Crystals of space group Pm and their calculated band gap and net spin moment per atom

Each of the 6 crystals of space group Pm in the table was calculated with HSE06 in VASP, and the rows give the resulting band gap and net spin moment per atom. Lattice and atomic positions were taken from an earlier relaxation carried out with PBE.

| crystal | band gap (eV) | net moment per atom (μB) |
|---|---|---|
| Mn2ZnCdS4 | 2.0 | 1.25 |
| NaLiMn2Se4 | 0.0 | 1.00 |
| Mn2ZnCdSe4 | 1.5 | 1.25 |
| NaLiMn2Te4 | 0.0 | 1.00 |
| TiV2WO8 | 0.0 | 0.25 |
| Mn2Cd4Te3Se3 | 1.3 | 0.83 |

The band gap and the net spin moment per atom move mostly in the same direction: a larger band gap usually goes with a larger net spin moment per atom. The tendency does not hold for Mn2Cd4Te3Se3 compared with NaLiMn2Se4. With 1.3 eV its band gap is larger than the 0.0 eV of NaLiMn2Se4, while its net spin moment per atom of 0.83 μB is smaller than 1.00 μB. For the 3 crystals that contain cadmium, the band gap averages 1.6 eV. The others average 0.0 eV.